# Crystals of 5 elements: calculated minimum optical phonon frequency, mean nearest-neighbour distance and maximum zone-centre phonon frequency without LO shift

Using the unnamed code with PBE, we computed the minimum optical phonon frequency, mean nearest-neighbour distance and maximum zone-centre phonon frequency without LO shift of 18 crystals of 5 elements, and the table reports the results.

```
crystal	structure	min. optical phonon at Γ (cm⁻¹)	mean nearest-neighbour distance (Å)	max. phonon at Γ, no LO shift (cm⁻¹)
BaSr2MgSi2O8	P-3m1	49	1.8652	968.4
CaTi2PbTeO5	Amm2	43	2.0569	793.5
AlInHgTe2Se2	C2	35	2.5805	324.3
BaNaAgSnSe4	C2	30	2.7380	220.7
Zn3Pb3TeSe3S2	P31m	27	2.5626	281.2
AlInHgSe2O2	C2	-37	2.1127	811.0
TaNbAl2Pb4O12	I4/mmm	-69	2.1069	882.1
BaSrHfSnO6	Pmmm	-76	2.2466	754.9
Ba3Ca3InBiO2	P-4m2	-126	2.7588	344.9
Sr4TaNbAl2O12	I4/mmm	-149	2.0999	924.5
Ca4TaNbAl2O12	I4/mmm	-215	2.0525	984.9
KCdCO3F	P-6m2	-234	1.7800	1414.5
BaLaAgTeO6	F-43m	-238	2.1875	631.6
KSrLaTeO6	F-43m	-248	2.1831	752.8
SrLaAgTeO6	F-43m	-248	2.1747	640.9
CaLaAgTeO6	F-43m	-260	2.1669	653.3
BaLiLuTeO6	F-43m	-274	2.1186	722.1
BaLiScTeO6	F-43m	-302	2.1135	724.5
```

No systematic connection between the minimum optical phonon frequency and the mean nearest-neighbour distance is apparent in these results. For CaLaAgTeO6 -260 cm⁻¹, SrLaAgTeO6 -248 cm⁻¹, BaLaAgTeO6 -238 cm⁻¹, which varies one element down a group of the periodic table, each step raises the minimum optical phonon frequency. A negative value among the phonon frequencies below stands for an imaginary frequency, and it signals that this form of the structure is not stable.